### Computed band gap, effective electron mass and mean nearest-neighbour distance for sheets that contain molybdenum

The data set covers 6 sheets that contain molybdenum. For each of them it gives the band gap, effective electron mass and mean nearest-neighbour distance, calculated with PBE using VASP 6.6.1.

```
crystal,band gap (eV),electron mass (mₑ),mean nearest-neighbour distance (Å)
Mo2TeSe3,1.32,0.63,2.574
Mo4Te4SeS3,1.09,0.73,2.540
W2Mo2Te4SeS3,1.18,0.78,2.535
WMoTe2SeS,1.23,0.68,2.546
Mo2Te2SeS,1.16,0.70,2.548
Mo4Te4Se3S,1.25,0.71,2.568
```

Of all entries, Mo2TeSe3 has the largest band gap (1.32 eV) and Mo4Te4SeS3 the smallest (1.09 eV). A larger band gap usually goes with a larger mean nearest-neighbour distance in this table, with some exceptions. One exception is W2Mo2Te4SeS3: its band gap is larger than that of Mo4Te4SeS3 (1.18 eV against 1.09 eV), yet its mean nearest-neighbour distance is smaller, at 2.535 Å against 2.540 Å.